# Computed distance to the site's neighbours and change in volume per atom of selected point defects in crystals that contain aluminium

In the table, calculated values of the distance to the site's neighbours and change in volume per atom are given for 8 point defects in crystals that contain aluminium. The calculations were performed with tblite at the GFN1-xTB level.

| crystal | crystal structure | defect | mean distance to neighbours (Å) | change in volume (%) |
|---|---|---|---|---|
| Al3Ga4As7 | C2 | Ge-doped, cell of 28 atoms | 2.58 | 1.2 |
| AlInAsP | R3m | Ge-doped, +3% biaxial strain in the (0001) plane, cell of 28 atoms | 2.58 | -0.4 |
| Al5GaAsP5 | Cm | 10% S | 2.43 | 2.0 |
| AlGa2As3 | I-4m2 | Ge-doped, cell of 30 atoms | 2.61 | 1.7 |
| AlGaAsP | R3m | Cd-doped, cell of 28 atoms | 2.67 | 1.6 |
| GaAlAs2 | Cm | 12.5% Si | 2.36 | -0.3 |
| Al4GaAs4P | R3m | Se-doped, cell of 40 atoms | 2.55 | 1.9 |
| Al6As5P | Cm | Zn-doped, cell of 36 atoms | 2.54 | 0.7 |

The largest distance to the site's neighbours in the table is found for Cd-doped AlGaAsP (2.67 Å), and the smallest for GaAlAs2 with 12.5% Si (2.36 Å). No clear relation between the distance to the site's neighbours and the change in volume per atom is apparent in this table.